The table below lists the distance to the site's neighbours and change in volume per atom of 12 point defects in crystals that contain gallium. I calculated all values with SevenNet-0 in SevenNet.

| crystal | crystal structure | defect | mean distance to neighbours (Å) | change in volume (%) |
|---|---|---|---|---|
| GaInCu2O4 | P-3m1 | Si-doped, cell of 32 atoms | 1.8722 | -1.799 |
| AlGaO3 | R32 | N-doped, cell of 40 atoms | 1.9845 | 0.805 |
| La2AlGaO6 | R-3 | Pb-doped, cell of 40 atoms | 2.1898 | 3.627 |
| GaAlAs2 | P4/mmm | Si-doped, cell of 32 atoms | 2.6062 | -0.460 |
| Ga3InN4 | P3m1 | 8.33% Mn | 2.0245 | 0.368 |
| BaGa2H2 | P-3m1 | C-doped, cell of 30 atoms | 1.9342 | 2.738 |
| AlGa2N3 | Cm | 5.56% C | 1.9526 | 0.726 |
| Mg2Al3GaO8 | C2/m | In-doped, cell of 28 atoms | 2.1641 | 5.266 |
| GaIn3O6 | R3 | 8.33% P | 2.4859 | 6.548 |
| Ga5As3P2 | R3m | Si-doped, cell of 40 atoms | 2.4295 | -0.182 |
| Ga5In2P7 | Imm2 | 20% Hg | 2.5578 | 3.380 |
| GaAlP2 | P-4m2 | Mg-doped, cell of 24 atoms | 2.5152 | 1.802 |

The largest distance to the site's neighbours in the table belongs to Si-doped GaAlAs2, at 2.6062 Å, and the smallest to Si-doped GaInCu2O4, at 1.8722 Å. Knowing the change in volume per atom of a crystal in this table tells me little about its distance to the site's neighbours.